## Calculated elastic constant C44, elastic constant C13, longitudinal speed of sound and minimum direct gap of crystals of space group I-4 that contain oxygen

VASP 6.6.1 calculations with PBEsol give the elastic constant C44, elastic constant C13, longitudinal speed of sound and minimum direct gap listed here for 15 crystals of space group I-4 that contain oxygen.

| crystal | C44 (GPa) | C13 (GPa) | longitudinal speed of sound (km/s) | minimum direct gap (eV) |
|---|---|---|---|---|
| ScSbO4 | 3 | 5 | 2.5 | 3.553 |
| CdSO4 | 5 | 11 | 2.3 | 4.106 |
| AlSbO4 | 10 | 13 | 3.3 | 3.153 |
| BBiO4 | 15 | 23 | 2.8 | 1.307 |
| GaPO4 | 18 | 20 | 4.0 | 5.054 |
| SiGeO4 | 21 | 20 | 4.4 | 4.804 |
| ZrHfTiSiO8 | 24 | 139 | 6.7 | 3.439 |
| BaSrW2O8 | 28 | 45 | 4.0 | 4.439 |
| BeSeO4 | 29 | 25 | 4.5 | 4.453 |
| BeMoO4 | 36 | 71 | 7.1 | 4.242 |
| LiPbBO4 | 40 | 60 | 4.6 | 1.712 |
| YV2InO8 | 43 | 111 | 6.5 | 2.041 |
| LiSnBO4 | 47 | 62 | 5.6 | 3.090 |
| Zn4SiGeO8 | 61 | 113 | 6.1 | 2.389 |
| BNO4 | 133 | 103 | 9.1 | 6.473 |

The elastic constant C13 is highest for ZrHfTiSiO8, at 139 GPa, and lowest for ScSbO4, at 5 GPa. Crystals with a higher longitudinal speed of sound mostly have a higher elastic constant C13 as well.

Compare BeMoO4 and Zn4SiGeO8: the longitudinal speed of sound is higher for BeMoO4 (7.1 km/s, against 6.1 km/s), but the elastic constant C13 is lower (71 GPa, against 113 GPa). Among the 3 crystals that contain silicon, the mean elastic constant C13 is 91 GPa. Among the others it is 46 GPa.